Computed values of maximum atomic spin moments for crystals that contain manganese

For 15 crystals that contain manganese, the maximum atomic spin moments were obtained from r2SCAN calculations carried out with VASP, and the results are collected in the following table. The underlying structures are those obtained from an earlier relaxation with PBE+U. Mean atomic masses are fixed by the chemical formula and therefore require no calculation.

| crystal | structure | max. spin moment of an atom (μB) | mean atomic mass (u) |
|---|---|---|---|
| K2MnB2O6 | R-3m | 2.82 | 22.8 |
| NaLiMn2O3 | P2_12_12_1 | 4.35 | 26.8 |
| ScMn4AlO7 | P6_3/mmc | 4.45 | 31.1 |
| K3MnNiO4 | Cmcm | 3.59 | 32.8 |
| NaYMnO4 | Pbcm | 2.73 | 33.0 |
| Sr2MnZn2F12 | P-1 | 2.81 | 34.6 |
| NaMnSn3O8 | Cm | 3.77 | 43.2 |
| Sr4MnRuO8 | Cmmm | 3.64 | 45.3 |
| Cs2MgMnF6 | R3m | 4.62 | 45.9 |
| MnCd2OF4 | Cmcm | 4.61 | 46.5 |
| Mn2HgF6 | P4_2/mnm | 4.61 | 47.2 |
| MnAg2I6O18 | P3 | 2.88 | 48.9 |
| NaMnTlO2 | P2_1/c | 4.36 | 62.9 |
| ZrMn4Pb5O15 | Pmm2 | 2.94 | 63.5 |
| NbMnPb2O6 | P2_1/m | 3.76 | 65.8 |

Within this set, the mean atomic mass does not follow the maximum atomic spin moment in any recognizable way. For NaLiMn2O3 the maximum atomic spin moment is 4.35 μB and for NaMnTlO2 it is 4.36 μB, nearly the same value, but the mean atomic mass is 26.8 u for the former and 62.9 u for the latter. At the upper end of the range of maximum atomic spin moments stands Cs2MgMnF6 with 4.62 μB, and at the lower end NaYMnO4 with 2.73 μB.